# Table of formation energy, net spin moment per atom, volume per atom and density for crystals of three elements

The table below lists the formation energy, net spin moment per atom, volume per atom and density of 8 crystals of three elements, all calculated with PBEsol in VASP 6.6.1.

| crystal | formation energy (eV/atom) | net moment per atom (μB) | volume per atom (Å³) | density (g/cm³) |
|---|---|---|---|---|
| FeCo4Ni3 (P-6m2) | -0.007 | 1.3 | 10.4 | 9.312 |
| FeCoNi2 (P4/mmm) | -0.055 | 1.4 | 10.6 | 9.119 |
| ZnFeNi2 (Pmmm) | -0.121 | 0.9 | 11.2 | 8.856 |
| Co3Pd3Sb2 (P4mm) | -0.145 | 0.2 | 14.0 | 10.939 |
| MnPtAs (half-Heusler) | -0.215 | 1.3 | 17.3 | 10.383 |
| NbVSe5 (Cm) | -0.328 | 0.1 | 26.8 | 4.765 |
| Nb2MnO6 (P4_2/mnm) | -2.490 | 0.6 | 11.5 | 5.419 |
| TiVF6 (Fm-3m) | -3.152 | 0.0 | 14.5 | 3.048 |

There is a general tendency for the formation energy to be lower where the volume per atom is larger. This does not hold for MnPtAs compared with Nb2MnO6. With a larger volume per atom, 17.3 Å³ versus 11.5 Å³, MnPtAs nonetheless has a higher formation energy, -0.215 eV/atom versus -2.490 eV/atom. A further counterexample is given by NbVSe5 relative to TiVF6. Here the larger volume per atom belongs to NbVSe5 (26.8 Å³ vs. 14.5 Å³), and yet NbVSe5 has a higher formation energy, -0.328 eV/atom as opposed to -3.152 eV/atom. With 26.8 Å³, NbVSe5 shows the largest volume per atom in the table, while the smallest volume per atom, 10.4 Å³, belongs to FeCo4Ni3.